### Results for phosphorus-doped crystals: maximum atomic spin moment and distance to the site's neighbours

Using the unnamed code at the PBEsol level, I obtained the maximum atomic spin moment and distance to the site's neighbours of 18 phosphorus-doped crystals, as listed below.

| crystal | crystal structure | defect | max. spin moment of an atom (μB) | mean distance to neighbours (Å) |
|---|---|---|---|---|
| Mg2GeO4 | spinel | P-doped, cell of 56 atoms | 0.370 | 2.13 |
| ZnGeO3 | R3c | P-doped, cell of 40 atoms | 0.327 | 2.20 |
| VTl2CS | P-6m2 | P-doped, cell of 35 atoms | 0.896 | 2.36 |
| AlGaO3 | Cc | P-doped, cell of 40 atoms | 0.338 | 2.28 |
| CaMoO4 | I4_1/a | P-doped, cell of 24 atoms | 0.309 | 2.22 |
| CaGe2O5 | Pbam | P-doped, cell of 32 atoms | 0.398 | 2.23 |
| ZnSiO3 | Imm2 | P-doped, cell of 50 atoms | 0.260 | 2.22 |
| CuScO2 | P6_3/mmc | P-doped, cell of 32 atoms | 0.208 | 1.97 |
| K2SeS2 | Cmc2_1 | P-doped, cell of 30 atoms | 0.190 | 2.09 |
| NaCrS2 | R-3m | P-doped, cell of 28 atoms | 2.653 | 2.33 |
| MgAl2O4 | Cmcm | P-doped, cell of 70 atoms | 0.379 | 2.25 |
| Sr3MnN3 | P6_3/m | P-doped, cell of 28 atoms | 0.975 | 2.11 |
| ZnO | zinc blende | P-doped, cell of 32 atoms | 0.252 | 2.24 |
| YCuO2 | R-3m | P-doped, cell of 52 atoms | 0.225 | 2.00 |
| CsBe2BO3F2 | R32 | P-doped, cell of 36 atoms | 0.198 | 1.83 |
| TiZnO3 | R3c | P-doped, cell of 40 atoms | 0.339 | 2.34 |
| NbMnC | Pnc2 | P-doped, cell of 24 atoms | 1.859 | 2.30 |
| CdHClO | P6_3mc | P-doped, cell of 32 atoms | 0.064 | 1.42 |

The maximum atomic spin moment ranges from 0.064 μB for P-doped CdHClO up to 2.653 μB for P-doped NaCrS2. Crystals with a larger maximum atomic spin moment mostly have a larger distance to the site's neighbours as well. One counterexample is P-doped Sr3MnN3 compared with P-doped AlGaO3. Its maximum atomic spin moment is larger (0.975 μB versus 0.338 μB), while its distance to the site's neighbours is smaller (2.11 Å versus 2.28 Å).